Calculated minimum direct gap, density and volume per atom of crystals of space group P-42_1m that contain oxygen

For 6 crystals of space group P-42_1m that contain oxygen, we calculated the minimum direct gap, density and volume per atom with PBEsol as implemented in GPAW.

| crystal | minimum direct gap (eV) | density (g/cm³) | volume per atom (Å³) |
|---|---|---|---|
| HfSiO4 | 3.023 | 7.4 | 10.1 |
| TaAlO4 | 3.587 | 7.1 | 10.6 |
| AlAsO4 | 1.829 | 5.0 | 9.2 |
| MgAs2O6 | 0.158 | 5.0 | 10.0 |
| NbAlO4 | 2.863 | 4.8 | 10.5 |
| VAlO4 | 0.953 | 4.1 | 9.7 |

The minimum direct gap is largest for TaAlO4 and smallest for MgAs2O6. There is a tendency for the volume per atom to be larger where the minimum direct gap is larger. AlAsO4 and MgAs2O6 run against this tendency. AlAsO4 has the larger minimum direct gap of the two (1.829 eV against 0.158 eV), yet its volume per atom is smaller (9.2 Å³ against 10.0 Å³). The minimum direct gap increases steadily along the series VAlO4 0.953 eV, NbAlO4 2.863 eV, TaAlO4 3.587 eV, in which a single element moves down its group.